## Results for crystals of space group Pm-3n: density, lattice parameter a, maximum atomic spin moment and density of states near the Fermi level

The table below lists the density, lattice parameter a, maximum atomic spin moment and density of states near the Fermi level of 6 crystals of space group Pm-3n, as they were calculated with PBEsol in GPAW 26.7.0.

```
crystal  density (g/cm³)  a (Å)  max. spin moment of an atom (μB)  DOS within 0.2 eV of the Fermi level (states/eV per atom)
V3Al                5.52  4.764                             0.151                                                      1.850
Mn3Al               7.13  4.471                             0.171                                                      1.391
Ti                  4.76  5.111                             0.203                                                      2.446
Mn3Ga               8.66  4.481                             0.296                                                      1.428
VSi3                4.24  4.729                             1.001                                                      0.591
VPb3               10.92  5.892                             2.507                                                      0.861
```

The values of the maximum atomic spin moment spanned the range between V3Al, with 0.151 μB, and VPb3, with 2.507 μB. Crystals with a higher density of states near the Fermi level tended to have a smaller maximum atomic spin moment. An exception was found in Ti and V3Al. Although the density of states near the Fermi level was higher for Ti (2.446 states/eV per atom) than for V3Al (1.850 states/eV per atom), the maximum atomic spin moment of Ti was larger: 0.203 μB against 0.151 μB.